We calculated the effective electron mass and band gap of 9 crystals that contain gallium with PBEsol, using Quantum ESPRESSO 7.5, and collected the results in the table below. The geometries were taken from an earlier relaxation with PBE. Values of the mean atomic mass were taken from the formula of each crystal rather than from the calculations.

\begin{tabular}{lrrr}
\hline
crystal & mean atomic mass (u) & electron mass (mₑ) & band gap (eV) \\
\hline
Al2GaBN4 (P3m1) & 23.8 & 0.313 & 3.33 \\
Al5GaN6 (R3) & 24.1 & 0.276 & 3.51 \\
Sc2Al3GaN6 (P-1) & 27.1 & 0.317 & 1.33 \\
ScAl2GaN4 (Cm) & 28.1 & 0.279 & 2.85 \\
GaN (wurtzite) & 41.9 & 0.153 & 1.67 \\
LaYGa2O6 (P4/mmm) & 46.3 & 0.541 & 2.95 \\
GaInP2 (P-4m2) & 61.6 & 0.059 & 0.66 \\
GaInP2 (R3m) & 61.6 & 0.056 & 0.45 \\
Ga3As2P (P3m1) & 65.0 & 0.033 & 0.45 \\
\hline
\end{tabular}

In general, a larger band gap went together with a larger effective electron mass, although not in every case. The comparison of Al5GaN6 with Sc2Al3GaN6 ran counter to this: a band gap of 3.51 eV against 1.33 eV came with an effective electron mass of 0.276 mₑ against 0.317 mₑ, so the effective electron mass of Al5GaN6 was smaller.

It should be kept in mind that such calculations did not determine whether each of these crystals can be made, as some are purely hypothetical.